Table of maximum shift of a host atom, outward shift of the neighbours and defect formation energy for point defects in crystals that contain tin

For 15 point defects in crystals that contain tin, the maximum shift of a host atom, outward shift of the neighbours and defect formation energy were calculated with rVV10 using the unnamed plane-wave code and are given below.

```
crystal      crystal structure                                                                 defect  max. shift of a host atom (Å)  mean outward shift of neighbours (Å)  defect formation energy (eV)
GeSnO4                   P-3m1                                           Sn vacancy, cell of 23 atoms                          0.469                                   0.0                          9.44
ZrSnS4                    P2/m                                           Zr vacancy, cell of 23 atoms                          0.859                                  -0.2                          6.39
SnO                     Pmn2_1  Sn vacancy, +2.4% biaxial strain in the (010) plane, cell of 31 atoms                          0.635                                   0.4                          3.52
GeSnO2                  P4/nmm                                           Sn vacancy, cell of 31 atoms                          0.186                                   0.2                          3.31
Ge3SnSe2S2                  Pm             Ge-on-S antisite (next to 1 Ge and 2 Sn), cell of 32 atoms                          0.259                                   0.1                          2.74
Ge2SnPbSe4                  Pm                                           Pb vacancy, cell of 31 atoms                          1.097                                  -0.1                          2.22
HfSnSe2S2                 P3m1                     Hf-on-Se antisite (next to 3 Hf), cell of 24 atoms                          0.513                                   0.0                          2.10
SnSe                      Pnma                                           Se vacancy, cell of 31 atoms                          0.452                                  -0.4                          2.08
GeSnSe2                 Pmc2_1                                           Ge vacancy, cell of 31 atoms                          0.358                                   0.0                          1.63
ZrSnSe2S2                 P3m1                     Sn-on-Se antisite (next to 3 Sn), cell of 24 atoms                          0.122                                   0.0                          1.18
GeSnSb4Te8                R-3m                      Te-on-Sb antisite (site 2 of 2), cell of 42 atoms                          0.260                                   0.0                          0.86
Ti2Sn3Se4S6               P3m1                       Se-on-S antisite (site 4 of 6), cell of 45 atoms                          0.046                                   0.0                          0.36
Ge4SnTe4S                   Cm                      Sn-on-Ge antisite (site 4 of 4), cell of 30 atoms                          0.113                                   0.1                         -0.25
Sn2SeS                  Pmn2_1                                     S-on-Se antisite, cell of 32 atoms                          0.095                                  -0.1                         -0.31
TiSnSeS3                  P3m1                      Ti-on-Sn antisite (next to 6 S), cell of 36 atoms                          0.165                                  -0.1                         -2.38
```

A general tendency is observed for the maximum shift of a host atom and the defect formation energy to rise together. An exception is formed by the Pb vacancy in Ge2SnPbSe4 and the Sn vacancy in GeSnO4: the Pb vacancy in Ge2SnPbSe4 has the larger maximum shift of a host atom (1.097 Å against 0.469 Å), yet its defect formation energy is lower (2.22 eV against 9.44 eV). Averaged over the 3 crystals that contain oxygen, the defect formation energy is 5.42 eV, compared with 1.39 eV for the rest of the table. The defect formation energy ranges from -2.38 eV for the Ti-on-Sn antisite in TiSnSeS3 to 9.44 eV for the Sn vacancy in GeSnO4.

The defects are neutral, and their energies refer to atoms exchanged with the pure elements.